## Computed mean nearest-neighbour distance and maximum zone-centre phonon frequency without LO shift of selected crystals of space group P3m1 that contain oxygen

The 10 crystals of space group P3m1 that contain oxygen in the following table were each treated with MACE-MPA-0 in MACE, and the table shows the calculated mean nearest-neighbour distance and maximum zone-centre phonon frequency without LO shift.

| crystal | mean nearest-neighbour distance (Å) | max. phonon at Γ, no LO shift (cm⁻¹) |
|---|---|---|
| AlAuO2 | 1.904 | 797 |
| InAgSeO | 2.372 | 300 |
| LaSc3O6 | 2.173 | 637 |
| GaCdCuO3 | 2.115 | 464 |
| Zn3HgO4 | 2.029 | 544 |
| LaGdO3 | 2.365 | 458 |
| ZrHfSiO6 | 2.010 | 794 |
| MgCdHg4O6 | 2.182 | 530 |
| Sr3ZrHfRuO9 | 2.197 | 792 |
| ZnGeO2 | 2.026 | 508 |

At the top of the range for maximum zone-centre phonon frequency without LO shift is AlAuO2, with 797 cm⁻¹. At the bottom is InAgSeO, with 300 cm⁻¹. If the crystals are compared in pairs, the one with the higher maximum zone-centre phonon frequency without LO shift usually has the smaller mean nearest-neighbour distance. Sr3ZrHfRuO9 and ZnGeO2 go against this tendency. The maximum zone-centre phonon frequency without LO shift is higher for Sr3ZrHfRuO9 (792 cm⁻¹) than for ZnGeO2 (508 cm⁻¹), whereas the mean nearest-neighbour distance of Sr3ZrHfRuO9, 2.197 Å, is larger than that of ZnGeO2, 2.026 Å.

Bear in mind that these calculations say nothing about whether every crystal here can be synthesised. Some are known only as computed structures.